**On the minimum direct gaps of crystals that contain selenium**

Calculations with LDA in FLEUR MaX-R8.1 gave the minimum direct gaps of 11 crystals that contain selenium, which are collected in the table below. Relaxation of the crystal structures had been carried out beforehand with PBE. Unlike the other columns, the mean atomic mass was taken from the formula rather than calculated.

```
crystal             minimum direct gap (eV)  mean atomic mass (u)
MgZnSe2 (R3m)                          1.31                 61.91
ZnSe (wurtzite)                        0.92                 72.18
TlBiSeO (C2/m)                         0.43                127.08
MgCd3Te2Se2 (P3m1)                     0.23                 96.83
ZnCd2TeSe2 (P3m1)                      0.23                 95.96
BeCd3Te2Se2 (P3m1)                     0.21                 94.92
MgCd2Te2Se (P3m1)                      0.26                 97.22
MgCd2Se2S (Imm2)                       0.95                 73.19
Pb4TeSeS2 (P2/m)                       0.23                137.44
Zn3Te2Se (P3m1)                        0.33                 88.39
Mg5HgTe4Se2 (P3m1)                     0.47                 82.54
```

The minimum direct gap ranged from 0.21 eV for BeCd3Te2Se2 to 1.31 eV for MgZnSe2. Crystals with a higher mean atomic mass tended to have a smaller minimum direct gap. One exception was TlBiSeO, whose mean atomic mass of 127.08 u was higher than the 94.92 u of BeCd3Te2Se2, while its minimum direct gap, 0.43 eV, was larger than that of BeCd3Te2Se2, 0.21 eV. A mean minimum direct gap of 0.28 eV was found for the 7 crystals that contain tellurium, against 0.90 eV for the rest.